The table below lists the band gap, ionisation energy and electron affinity of 8 films that contain oxygen, all calculated with PBE0@PBE in GPAW 26.7.0. For the geometry, we relied on structures that had already been relaxed with PBEsol.

| crystal | crystal structure | film | band gap (eV) | ionisation energy (eV) | electron affinity (eV) |
|---|---|---|---|---|---|
| BaSrO2(110) | P4/mmm | 5.4 Å | 3.65 | 4.4 | 0.777 |
| Al2O3(0001) | R-3c | 10.8 Å | 7.28 | 8.3 | 1.028 |
| Ga2O3(100) | C2/m | 17.9 Å | 4.73 | 8.8 | 4.043 |
| GeSnO4(100) | P-42_1m | 6.9 Å | 4.12 | 9.7 | 5.609 |
| Al3GaO6(11-20) | R-3 | 4.8 Å | 5.43 | 8.6 | 3.194 |
| In2Ge2O7(110) | C2/m | 10.5 Å | 4.13 | 9.2 | 5.074 |
| MgWO4(001) | P2/c | 7.4 Å | 5.34 | 8.5 | 3.168 |
| SiO2(001) | P4_32_12 | 9.1 Å | 5.88 | 9.7 | 3.780 |

The band gap ranges from 3.65 eV for BaSrO2(110) up to 7.28 eV for Al2O3(0001). The band gap does not follow the electron affinity in any obvious way across this set of crystals.